## Calculated mean nearest-neighbour distance and electron affinity for films that contain antimony

Here are 12 films that contain antimony with their mean nearest-neighbour distance and electron affinity. These values come from PBEsol calculations run in VASP 6.6.1.

| crystal | crystal structure | film | mean nearest-neighbour distance (Å) | electron affinity (eV) |
|---|---|---|---|---|
| BaSbBr(010) | Fdd2 | 10.2 Å | 2.98 | 3.16 |
| CdSb(001) | Pbca | 17.1 Å | 2.79 | 4.04 |
| AlIn4Sb5(11-20) | R3m | 6.8 Å | 2.78 | 4.57 |
| CaZn2Sb2(11-20) | P-3m1 | 8.8 Å | 2.74 | 3.31 |
| CdSnSb2(11-20) | P3m1 | 4.6 Å | 2.74 | 4.11 |
| InAuSb2(11-20) | P3m1 | 6.4 Å | 2.68 | 4.56 |
| ZnSnSb2(110) | I-42d | 4.4 Å | 2.66 | 4.33 |
| In3Sb2P(11-20) | P3m1 | 4.5 Å | 2.64 | 3.72 |
| Al4InSb4P(100) | I-4 | 14.4 Å | 2.57 | 4.42 |
| Ga2SbP(11-20) | P3m1 | 6.1 Å | 2.41 | 4.73 |
| Al2Ga2SbP2Cl3(100) | – | 10 Å, Sb at the surface | 2.37 | 3.77 |
| Ga5SbAs2P2(100) | I-4m2 | 4.0 Å | 2.37 | 3.88 |

Sorting by mean nearest-neighbour distance doesn't put the electron affinity values in any recognisable order for this table. The largest electron affinity in the table belongs to Ga2SbP(11-20) (4.73 eV). The smallest belongs to BaSbBr(010) (3.16 eV).